## Computed band gaps across crystals of space group P6_3mc

Below are 13 crystals of space group P6_3mc with their band gaps, as calculated using FLEUR MaX-R8.1 with LDA. Before these calculations, all structures were relaxed using r2SCAN. No calculation is behind the mean atomic mass. It is fixed by the formula.

```
crystal  mean atomic mass (u)  band gap (eV)
ZrHfRe4                   169          0.000
CaAuSb                    120          0.000
ScAuGe                    105          0.000
KSnSb                      93          0.241
ScCdGe                     77          0.000
Ru7B3                      74          0.000
CdS                        72          0.839
SnC                        65          0.850
MgCd2S3                    58          1.380
MoN                        55          0.000
ZnS                        49          1.915
GeC                        42          2.074
SiC                        20          2.172
```

Each step in SiC 2.172 eV, GeC 2.074 eV, SnC 0.850 eV swaps one element for a heavier member of the same group, and each step lowers the band gap. Band gap and mean atomic mass tend to move in opposite directions here, with some exceptions. One exception: KSnSb has the larger band gap (0.241 eV against 0.000 eV for MoN), yet its mean atomic mass (93 u) is higher than that of MoN (55 u). Splitting the table, the 3 crystals that contain carbon average 1.699 eV in band gap, while the remaining ones average 0.438 eV.